Transverse speed of sound, shear modulus and density for crystals of space group I4/mmm

The transverse speed of sound, shear modulus and density given below for 17 crystals of space group I4/mmm were obtained from MACE-MPA-0 calculations performed with MACE.

| crystal | transverse speed of sound (km/s) | shear modulus (GPa) | density (g/cm³) |
|---|---|---|---|
| Fe2Co3Pt2 | 2.619 | 86.05 | 12.5 |
| Ta2NbCo2Cu | 2.036 | 50.46 | 12.2 |
| Hf2MoN3 | 3.023 | 110.50 | 12.1 |
| MnCo4Ni2Pt | 3.177 | 106.38 | 10.5 |
| Fe3Ni4Pt | 3.055 | 96.42 | 10.3 |
| CoCu2 | 2.581 | 59.03 | 8.9 |
| NbGe2 | 3.328 | 87.40 | 7.9 |
| Ce2CuO4 | 2.776 | 55.51 | 7.2 |
| BaPd2P2 | 2.191 | 34.03 | 7.1 |
| Li2Ta2CdO7 | 3.106 | 65.75 | 6.8 |
| Sr2WO4 | 2.805 | 53.20 | 6.8 |
| Zr2CrN3 | 3.982 | 106.82 | 6.7 |
| Ba3Sn2O7 | 3.045 | 60.95 | 6.6 |
| Ba2Hf2S5O | 2.658 | 41.22 | 5.8 |
| Ba2SrCaTi4O12 | 4.352 | 98.43 | 5.2 |
| Sr4Sb2O | 2.386 | 26.60 | 4.7 |
| Ba2Ti2S5O | 3.157 | 43.05 | 4.3 |

There is a broad tendency for the transverse speed of sound to increase with the shear modulus: entries with a higher shear modulus mostly show a higher transverse speed of sound. The trend does not hold for Fe2Co3Pt2 and Ba2Ti2S5O. The shear modulus is higher for Fe2Co3Pt2 (86.05 GPa) than for Ba2Ti2S5O (43.05 GPa), but the transverse speed of sound of Fe2Co3Pt2, 2.619 km/s, is lower than the 3.157 km/s of Ba2Ti2S5O. The same departure from the trend is seen for Hf2MoN3 and NbGe2: the shear modulus is higher for Hf2MoN3 (110.50 GPa) than for NbGe2 (87.40 GPa), but the transverse speed of sound of Hf2MoN3 (3.023 km/s) is lower than that of NbGe2 (3.328 km/s). The values of transverse speed of sound span the interval between 2.036 km/s, for Ta2NbCo2Cu, and 4.352 km/s, for Ba2SrCaTi4O12. A mean transverse speed of sound of 2.464 km/s is found for the 3 crystals that contain copper, and a mean of 3.063 km/s for all others.